## Calculated mean nearest-neighbour distance, surface energy and work function of films that contain tantalum

The table that follows reports the mean nearest-neighbour distance, surface energy and work function of 6 films that contain tantalum, each calculated with PBEsol in CP2K 2026.2.

| crystal | crystal structure | film | mean nearest-neighbour distance (Å) | surface energy (J/m²) | work function (eV) |
|---|---|---|---|---|---|
| Ta2NbC3(001) | Immm | 14.3 Å | 2.170 | 3.84 | 4.32 |
| TaVRu2(110) | P4/mmm | 10.3 Å | 2.562 | 2.93 | 4.83 |
| TaSi2(001) | Fddd | 10.8 Å | 2.570 | 2.46 | 4.52 |
| TaAlRu2(110) | P4/mmm | 8.7 Å | 2.590 | 2.73 | 4.93 |
| TaNbRu2(110) | P4/mmm | 10.7 Å | 2.638 | 2.66 | 4.74 |
| TaW(010) | Cmme | 4.6 Å | 2.654 | 3.15 | 4.94 |

There is a broad tendency for the mean nearest-neighbour distance to be larger in crystals whose work function is larger. An exception is TaVRu2(110): its work function is larger than that of TaSi2(001) (4.83 eV against 4.52 eV), yet its mean nearest-neighbour distance is smaller (2.562 Å against 2.570 Å).

Among these crystals, TaW(010) has the largest work function at 4.94 eV, while Ta2NbC3(001) has the smallest at 4.32 eV. The mean work function is 4.83 eV among the 3 crystals that contain ruthenium and 4.59 eV among the rest.